All values of minimum optical phonon frequency and mean nearest-neighbour distance in the table refer to 13 crystals that contain mercury and were computed with GPAW at the r2SCAN level.

| crystal | min. optical phonon at Γ (cm⁻¹) | mean nearest-neighbour distance (Å) |
|---|---|---|
| Na3Hg (Fm-3m) | 63.3 | 3.308 |
| HgTe (P6_422) | -25.5 | 2.880 |
| HgTe (P6_3mc) | 20.4 | 2.845 |
| Li3Hg (Fm-3m) | 163.7 | 2.832 |
| MgHg3Te4 (P-43m) | 18.7 | 2.819 |
| Hg2Pt (P4/mmm) | 53.1 | 2.809 |
| ZnHg3Te4 (P-4m2) | 20.8 | 2.774 |
| LiMgHg (half-Heusler) | 125.8 | 2.747 |
| ZnHg3Te4 (P-43m) | 20.3 | 2.730 |
| Hg4TeSe3 (P-43m) | 15.9 | 2.715 |
| CdHgS2 (P-4m2) | 28.9 | 2.551 |
| ZnHgTeS (Pmm2) | 31.4 | 2.506 |
| Cu2HgGeS4 (I-42m) | 43.2 | 2.309 |

No systematic connection between the mean nearest-neighbour distance and the minimum optical phonon frequency is apparent in these data. For the 7 crystals that contain tellurium, the mean minimum optical phonon frequency amounts to 14.6 cm⁻¹, whereas the other crystals have a mean of 79.7 cm⁻¹.

Following common practice, imaginary phonon frequencies appear in the table with a negative sign. A structure with such a mode is not stable in the form in which it was computed.